Calculated volume per atom and formation energy of crystals that contain gallium

For 11 crystals that contain gallium, volume per atom and formation energy were calculated with PBEsol using the unnamed plane-wave code. The results are given below.

```
crystal       structure  volume per atom (Å³)  formation energy (eV/atom)
GaIn3Sb2AsP          Pm                 28.97                       -0.13
InGaZnO4            R3m                 11.67                       -1.70
Ga5As4P              Cm                 22.11                       -0.33
V3Ga3N8             P-6                 12.84                       -0.53
AlGa2N3              Pm                 11.07                       -0.87
GaInO3               R3                 11.57                       -1.68
Y3Ga2InN6          P3m1                 15.28                       -0.86
GaSb           wurtzite                 28.50                       -0.11
Sc4Al2GaInN8       P2/m                 10.49                       -1.25
Ga7Sb6As            R3m                 27.70                       -0.14
V3Ga3P8             P-6                 19.62                       -0.02
```

GaIn3Sb2AsP has the largest volume per atom, at 28.97 Å³. Sc4Al2GaInN8 has the smallest, at 10.49 Å³. Crystals with a larger volume per atom tend to have a higher formation energy as well.

The tendency does not hold for GaIn3Sb2AsP compared with V3Ga3P8. With volume per atom values of 28.97 Å³ and 19.62 Å³, their formation energies are -0.13 eV/atom and -0.02 eV/atom, so the formation energy of GaIn3Sb2AsP is lower. The 3 crystals that contain antimony have a mean volume per atom of 28.39 Å³. For the others the mean is 14.33 Å³.